The formation energy and lattice parameter c of 6 crystals of the NiAs type that contain selenium are given below. Each value is a calculated result. The calculations used PET-OMAD-S in UPET.

```
crystal  formation energy (eV/atom)  c (Å)
LuSe                         -1.561   7.23
TiSe                         -1.205   6.76
CdSe                         -0.436   6.56
MgSe                         -1.258   6.41
ZnSe                         -0.401   6.02
PdSe                         -0.313   5.61
```

The lattice parameter c mostly falls as the formation energy grows. A few crystals may break this pattern. Compare TiSe with MgSe. The formation energy is higher for TiSe, at -1.205 eV/atom against -1.258 eV/atom. The lattice parameter c of TiSe, 6.76 Å, is nevertheless larger than that of MgSe, 6.41 Å. The highest formation energy belongs to PdSe, with -0.313 eV/atom. The lowest belongs to LuSe, with -1.561 eV/atom.